### Calculated distance to the site's neighbours and change in volume per atom for point defects in crystals that contain barium

This table holds distance to the site's neighbours and change in volume per atom of 14 point defects in crystals that contain barium. Each value is an r2SCAN result from the unnamed code.

```
crystal    crystal structure                      defect  mean distance to neighbours (Å)  change in volume (%)
BaTe               CsCl type  As-doped, cell of 32 atoms                           3.5823                  -0.9
Ba2I2O                  Ibam   P-doped, cell of 50 atoms                           2.9926                   2.6
BaSi2                   Pnma   W-doped, cell of 24 atoms                           2.6174                  -0.2
Ba2ZrO4               I4/mmm   P-doped, cell of 35 atoms                           2.5027                   5.0
Ba2CuHgS4             P4/mmm  As-doped, cell of 32 atoms                           2.4313                  -0.6
BaZnCuAs2              I-4m2                      20% Ni                           2.3149                  -0.9
Ba2ZrHfO6             P4/mmm                     8.33% F                           2.2586                   1.0
Ba3V2O8                 R-3m                     12.5% P                           2.2552                  15.5
BaAl2O4               P6_322   S-doped, cell of 42 atoms                           2.2382                   4.4
BaSrHf2O6               Imm2                     16.7% F                           2.2357                   2.3
BaTiO3                  Amm2  Cd-doped, cell of 40 atoms                           2.2062                   2.5
BaCu2O2             I4_1/amd  Zn-doped, cell of 30 atoms                           1.9036                   1.2
BaCuN                   C2/c   O-doped, cell of 36 atoms                           1.8725                  -0.4
BaZr2SnO6               Pmm2  Al-doped, cell of 40 atoms                           1.8306                   0.5
```

No clear link between distance to the site's neighbours and change in volume per atom appears here. Compare Ba3V2O8 with 12.5% P (distance to the site's neighbours 2.2552 Å, change in volume per atom 15.5 %) with BaSrHf2O6 with 16.7% F (distance to the site's neighbours 2.2357 Å, change in volume per atom 2.3 %). Close in the first, clearly apart in the second. The distance to the site's neighbours ranges from 1.8306 Å for Al-doped BaZr2SnO6 to 3.5823 Å for As-doped BaTe.